Below are mean nearest-neighbour distance and surface energy for 19 films with (110) faces. All values come from EAM calculations run in LAMMPS.

```
crystal	crystal structure	film	mean nearest-neighbour distance (Å)	surface energy (J/m²)
WMo(110)	CsCl type	8.9 Å	2.71	2.39
Ru(110)	fcc	4.0 Å	2.61	2.90
FeCoNiPt(110)	P4mm	3.7 Å	2.48	2.36
Nb(110)	bcc	4.7 Å	2.67	1.96
CoCuPt2(110)	Pmmm	6.5 Å	2.56	2.40
TaW(110)	CsCl type	6.9 Å	2.76	2.21
CoAu(110)	P4/mmm	3.9 Å	2.57	1.44
ZrNi(110)	Cmcm	9.4 Å	2.59	2.37
Fe3Ni(110)	Fm-3m	6.0 Å	2.42	1.57
Pt(110)	fcc	9.7 Å	2.62	1.75
Fe3Co(110)	Fm-3m	8.0 Å	2.44	1.61
W(110)	bcc	13.4 Å	2.69	2.31
Ni(110)	fcc	9.8 Å	2.45	1.98
TiNiWMo(110)	F-43m	6.6 Å	2.65	1.92
FeNi5(110)	Pmmm	4.0 Å	2.45	1.63
TiNiCu(110)	I4mm	4.4 Å	2.52	1.62
TiAg2Au(110)	P4/mmm	9.5 Å	2.81	0.83
FeCu3(110)	P4/mmm	3.6 Å	2.52	1.59
Ni2Pt(110)	I4/mmm	5.6 Å	2.49	2.37
```

No consistent trend connects the mean nearest-neighbour distances to the surface energies in this set. The mean surface energy is 1.46 J/m² among the 3 crystals that contain titanium and 2.05 J/m² among the others. Ru(110) has the highest surface energy in the table (2.90 J/m²), and TiAg2Au(110) has the lowest surface energy (0.83 J/m²).